Change in volume per atom, distance to the site's neighbours and maximum gap near the Fermi level of point defects in crystals that contain indium

Listed: 12 point defects in crystals that contain indium, with their change in volume per atom, distance to the site's neighbours and maximum gap near the Fermi level from PBEsol calculations in VASP.

| crystal | crystal structure | defect | change in volume (%) | mean distance to neighbours (Å) | max. gap near the Fermi level (eV) |
|---|---|---|---|---|---|
| In2CdO4 | spinel | Ga-doped, cell of 28 atoms | -1.61 | 1.948 | 0.728 |
| InAlSb2 | P3m1 | Si-doped, cell of 36 atoms | -1.54 | 2.515 | 0.448 |
| AlInAs2 | R3m | Zn-doped, cell of 32 atoms | -0.46 | 2.472 | 0.452 |
| Al4In4AsP7 | P2 | S-doped, cell of 32 atoms | 0.27 | 2.532 | 1.234 |
| YSc2In3N6 | Cm | 8.33% O | 0.64 | 2.391 | 0.958 |
| InP | I-4m2 | Sn-doped, +2% biaxial strain in the (001) plane, cell of 32 atoms | 0.69 | 2.562 | 0.268 |
| GaInP2 | R3m | Sn-doped, cell of 32 atoms | 0.84 | 2.532 | 0.654 |
| Al2GaInN4 | P-42m | Sn-doped, cell of 32 atoms | 0.87 | 2.078 | 1.714 |
| Sc5InN6 | P-3m1 | Cd-doped, cell of 36 atoms | 1.00 | 2.394 | 0.850 |
| InAlN2 | P3m1 | Sn-doped, +1.6% biaxial strain in the (0001) plane, cell of 36 atoms | 1.28 | 2.145 | 0.682 |
| Al3GaIn2Sb6 | Cm | 8.33% Te | 1.50 | 2.853 | 0.276 |
| InSb | zinc blende | 25% Gd | 5.78 | 2.976 | 0.431 |

Crystals with a larger maximum gap near the Fermi level mostly have a smaller distance to the site's neighbours. Counterexample: S-doped Al4In4AsP7 and Sn-doped InAlN2. Maximum gap near the Fermi level: 1.234 eV and 0.682 eV. Distance to the site's neighbours: 2.532 Å and 2.145 Å. So S-doped Al4In4AsP7 has the larger maximum gap near the Fermi level and yet the larger distance to the site's neighbours.